The ionisation energy, minimum direct gap and electron affinity given below were computed for 10 films that contain cadmium at the WC level, with Quantum ESPRESSO 7.5 used for all runs. The crystal structures had been relaxed beforehand with r2SCAN, a different method from the one used here.

```
crystal           crystal structure    film  ionisation energy (eV)  minimum direct gap (eV)  electron affinity (eV)
CdGeP2(110)                   I-42d   8.1 Å                    5.35                    1.019                   4.440
ZnCdTe2(11-20)                 P3m1   8.8 Å                    5.39                    1.748                   3.638
CdSnP2(110)                   I-42d   8.3 Å                    5.25                    1.086                   4.349
CdCN2(10-10)                   R-3m   6.1 Å                    5.34                    0.603                   4.735
Cd2HgTe2S(010)                 Imm2   8.9 Å                    5.20                    0.875                   4.325
MgCdS2(11-20)                  P3m1   8.2 Å                    6.32                    2.427                   3.890
CdS(10-10)                NiAs type  13.2 Å                    5.76                    0.521                   5.240
Cd2HgS3(11-20)                 P3m1   8.3 Å                    5.83                    1.232                   4.596
CdPb2S3(100)                   Immm   8.0 Å                    4.68                    1.705                   3.397
ZnCdHgTe3(11-20)               P3m1   9.0 Å                    5.16                    1.152                   4.007
```

Where a crystal has a larger minimum direct gap than another, its electron affinity is in most cases smaller. An exception is found for Cd2HgS3(11-20) and Cd2HgTe2S(010): Cd2HgS3(11-20) has the larger minimum direct gap of the two (1.232 eV against 0.875 eV), yet its electron affinity is larger (4.596 eV against 4.325 eV). The smallest minimum direct gap is obtained for CdS(10-10) (0.521 eV) and the largest minimum direct gap for MgCdS2(11-20) (2.427 eV).